**Results for crystals of two elements: band gaps**

The following 8 crystals of two elements were calculated with WC in Quantum ESPRESSO 7.5, and the table gives their band gaps. Structures were taken from a prior relaxation with r2SCAN. The mean atomic mass is not a calculated quantity. It follows directly from the chemical formula.

\begin{tabular}{lrr}
\hline
crystal & band gap (eV) & mean atomic mass (u) \\
\hline
PtB (Cmcm) & 0.0 & 103 \\
TaN (NiAs type) & 0.0 & 97 \\
MgTe (NiAs type) & 0.8 & 76 \\
Ni2Si (P6\_3/mmc) & 0.0 & 48 \\
NiB (Cmcm) & 0.0 & 35 \\
P3N5 (Imm2) & 2.6 & 20 \\
SiC (zinc blende) & 1.3 & 20 \\
SiO2 (C222\_1) & 5.8 & 20 \\
\hline
\end{tabular}

In general, the band gap is smaller where the mean atomic mass is higher. The relation is a tendency, not a rule. A counterexample is MgTe against NiB: its mean atomic mass is higher (76 u against 35 u), but its band gap of 0.8 eV is larger than the 0.0 eV of NiB. As usual for WC, the calculated band gaps are expected to be smaller than measured values.